The table below lists the volume per atom, band gap and density of 7 crystals of space group C2/m, which we calculate with PBE in the unnamed plane-wave code. The formula fixes the mean atomic mass, so this column does not depend on the calculations.

| crystal | mean atomic mass (u) | volume per atom (Å³) | band gap (eV) | density (g/cm³) |
|---|---|---|---|---|
| Ag4BrCl3 | 77.2 | 22.8 | 0.8 | 5.6 |
| WF3 | 60.2 | 14.2 | 0.5 | 7.1 |
| Hf3SnTe8 | 139.6 | 35.0 | 0.0 | 6.6 |
| WSe2 | 113.9 | 24.3 | 1.5 | 7.8 |
| SiB2 | 16.6 | 9.9 | 0.0 | 2.8 |
| CaB6 | 15.0 | 12.1 | 1.3 | 2.1 |
| ZrHf2C3 | 80.7 | 12.7 | 0.0 | 10.5 |

In this table, the band gap does not follow the volume per atom in any clear way.